Calculated maximum zone-centre phonon frequency without LO shift and volume per atom for crystals that contain nitrogen

The following maximum zone-centre phonon frequency without LO shift and volume per atom of 13 crystals that contain nitrogen were calculated with VASP 6.6.1 at the PBEsol level.

| crystal | structure | max. phonon at Γ, no LO shift (cm⁻¹) | volume per atom (Å³) |
|---|---|---|---|
| VMoN2 | P-3m1 | 644.1 | 9.1 |
| Li3N | P6/mmm | 687.3 | 10.9 |
| Zr4HfN5 | I4/m | 513.7 | 11.7 |
| Sc3In2N5 | I4/mmm | 610.6 | 11.8 |
| YSc2In2N5 | R-3m | 600.5 | 12.3 |
| Sc3AlN4 | P-6m2 | 740.0 | 12.4 |
| InAlN2 | P-4m2 | 627.8 | 12.8 |
| SrHfC3N6 | R3 | 2089.5 | 15.9 |
| BaZrN2 | P4/nmm | 705.7 | 17.8 |
| GaSb3N4 | P3m1 | 655.1 | 18.0 |
| In3AsPN | Imm2 | 398.3 | 22.5 |
| AlSb2As2N | I-4m2 | 325.8 | 23.4 |
| CsCSN | Pnma | 2067.7 | 25.6 |

The maximum zone-centre phonon frequency without LO shift and the volume per atom show no clear relation in this table. The maximum zone-centre phonon frequency without LO shift barely separates SrHfC3N6 (2089.5 cm⁻¹) from CsCSN (2067.7 cm⁻¹). The volume per atom does: 15.9 Å³ against 25.6 Å³.